**Debye temperature, shear modulus, entropy at 298 K and Grüneisen parameter of crystals that contain tantalum**

The table lists the Debye temperature, shear modulus, entropy at 298 K and Grüneisen parameter of 17 crystals that contain tantalum, calculated with PBEsol in VASP 6.6.1.

| crystal | elastic Debye temperature (K) | shear modulus (GPa) | entropy at 298 K (J/(K·mol of atoms)) | Grüneisen parameter at 300 K |
|---|---|---|---|---|
| TaRuWMo (F-43m) | 380.6 | 122.2 | 35 | 2.0 |
| TaMo (P4/nmm) | 354.2 | 102.2 | 32 | 1.7 |
| Zr2TaB6 (R-3m) | 820.5 | 232.5 | 13 | 1.5 |
| TaP (WC type) | 454.1 | 133.4 | 24 | 1.4 |
| TaV (CsCl type) | 272.8 | 51.0 | 36 | 1.6 |
| TaAs2 (C2/m) | 400.5 | 104.0 | 30 | 1.3 |
| TaW2Mo (P4/mmm) | 364.5 | 127.3 | 32 | 1.6 |
| Zr2TaC3 (I4/mmm) | 669.8 | 200.0 | 18 | 1.7 |
| TaAs2 (I4/mmm) | 373.9 | 92.1 | 35 | 2.1 |
| Ta3Mo (Fm-3m) | 275.4 | 69.6 | 37 | 1.8 |
| Hf3TaB8 (P6/mmm) | 706.4 | 244.0 | 14 | 1.5 |
| TaV2B6 (R-3m) | 887.9 | 232.2 | 12 | 1.6 |
| HfTaN2 (P-3m1) | 560.8 | 208.6 | 22 | 2.0 |
| TaO (Pm-3m) | 527.8 | 181.1 | 23 | 1.5 |
| TaMo2 (Fmmm) | 382.9 | 108.1 | 30 | 1.6 |
| TaPt (Pmma) | 328.2 | 120.7 | 38 | 2.3 |
| Ta2MoN3 (P-6m2) | 597.2 | 206.1 | 18 | 1.8 |

Debye temperature and entropy at 298 K tend to move in opposite directions, a higher Debye temperature mostly paired with a lower entropy at 298 K. Against this tendency, TaRuWMo has a higher Debye temperature than TaMo (380.6 K against 354.2 K) and yet a higher entropy at 298 K (35 J/(K·mol of atoms) against 32 J/(K·mol of atoms)). TaPt and TaV also run against the tendency, since the Debye temperature is higher for TaPt (328.2 K against 272.8 K) but the entropy at 298 K of TaPt (38 J/(K·mol of atoms)) is higher than that of TaV (36 J/(K·mol of atoms)). TaV2B6 has the highest Debye temperature, 887.9 K, and TaV the lowest, 272.8 K. The mean Debye temperature is 804.9 K among the 3 crystals that contain boron and 424.5 K among the rest.